I calculated the transverse speed of sound and mean nearest-neighbour distance of 12 crystals of space group Cmcm with SevenNet-l3i5, using SevenNet 0.13.0, and the table lists the results. The mean atomic mass in the table is not a result of the calculations. It follows directly from the formula.

| crystal | mean atomic mass (u) | transverse speed of sound (km/s) | mean nearest-neighbour distance (Å) |
|---|---|---|---|
| InCuAu | 125.11 | 1.081 | 2.737 |
| LaTiGe2 | 83.01 | 2.060 | 2.760 |
| YBiSeO2 | 81.77 | 1.684 | 2.494 |
| HfCo2SiGe | 79.41 | 2.219 | 2.363 |
| CaIrS2O | 62.48 | 2.219 | 2.282 |
| ZrSi | 59.65 | 3.350 | 2.615 |
| MgHf2O5 | 57.66 | 2.989 | 2.026 |
| Fe2Ni | 56.79 | 2.172 | 2.477 |
| Cu2S | 53.05 | 1.566 | 2.218 |
| ZnGe2O5 | 36.33 | 3.356 | 1.884 |
| MgGe2O5 | 31.20 | 3.947 | 1.885 |
| ZnSi2O5 | 25.19 | 4.159 | 1.741 |

Of the crystals listed, ZnSi2O5 has the highest transverse speed of sound, 4.159 km/s, and InCuAu the lowest, 1.081 km/s. A higher transverse speed of sound mostly goes with a lower mean atomic mass in this table. Compare HfCo2SiGe and Cu2S. Although the transverse speed of sound of HfCo2SiGe (2.219 km/s) is higher than that of Cu2S (1.566 km/s), the mean atomic mass of HfCo2SiGe (79.41 u) is higher than that of Cu2S (53.05 u). Averaged over the 6 crystals that contain oxygen, the transverse speed of sound comes to 3.059 km/s, against 2.075 km/s for the rest.